This table collects the calculated elastic constant C44 and density of 19 crystals with the Heusler structure. All values come from PBEsol calculations carried out in VASP.

```
crystal  C44 (GPa)  density (g/cm³)
Li2TiAl       77.0             2.55
Li2InCd       43.1             5.61
MgZnCu2       78.6             6.69
LiGa2Ni       94.1             6.88
ScAlAg2       59.4             6.92
Al2CoRu      132.1             7.24
NaAg2Sb       40.0             7.49
NbAlFe2      132.9             7.69
AlGaCo2      141.1             7.86
AlNi2Mo      109.2             8.01
MnNi2Ge       91.5             8.70
ZnNi2Cu      134.4             9.18
TiMnRh2      107.9             9.20
AlRu2Mo      119.3             9.72
TiTaCu2       61.5            10.34
LiCd2Pt       62.5            10.56
HfInCu2       81.8            11.11
LaCdHg2       24.5            11.17
ZnPd2Bi        9.8            11.77
```

Judged from this table, elastic constant C44 and density are not related in any obvious manner. The highest density in the table belongs to ZnPd2Bi, at 11.77 g/cm³, and the lowest to Li2TiAl, at 2.55 g/cm³. The 4 crystals that contain lithium have a mean density of 6.40 g/cm³, against 8.87 g/cm³ for the rest.